### Crystals of space group I-4m2 that contain selenium and their calculated density, band gap and volume per atom

The table gives the density, band gap and volume per atom calculated for 7 crystals of space group I-4m2 that contain selenium. The calculations were performed with GPAW 26.7.0 at the WC level. The mean atomic mass is included for reference and is derived from the chemical formula rather than from the calculations.

\begin{tabular}{lrrrr}
\hline
crystal & density (g/cm³) & band gap (eV) & mean atomic mass (u) & volume per atom (Å³) \\
\hline
Zn3SeS2 & 4.65 & 1.683 & 56.54 & 20.176 \\
ZnCd2SeS2 & 5.05 & 0.912 & 72.22 & 23.743 \\
Sc2GeTe2Se2 & 5.44 & 0.226 & 82.24 & 25.107 \\
In2AgAsSe2 & 5.72 & 0.000 & 95.06 & 27.590 \\
Zn2HgTe2Se & 6.59 & 0.195 & 110.92 & 27.966 \\
Mg2HgTe2Se & 5.18 & 0.783 & 97.23 & 31.153 \\
Cd2HgTe2Se & 6.55 & 0.000 & 126.60 & 32.112 \\
\hline
\end{tabular}

The smallest volume per atom is obtained for Zn3SeS2, with 20.176 Å³, and the largest for Cd2HgTe2Se, with 32.112 Å³. On the whole, crystals with a larger volume per atom are found to have a higher mean atomic mass. A deviation is observed for Mg2HgTe2Se compared with Zn2HgTe2Se. Its volume per atom is larger (31.153 Å³ against 27.966 Å³), but its mean atomic mass (97.23 u) is lower than that of Zn2HgTe2Se (110.92 u). The mean volume per atom amounts to 30.410 Å³ for the 3 crystals that contain mercury and to 24.154 Å³ for the others.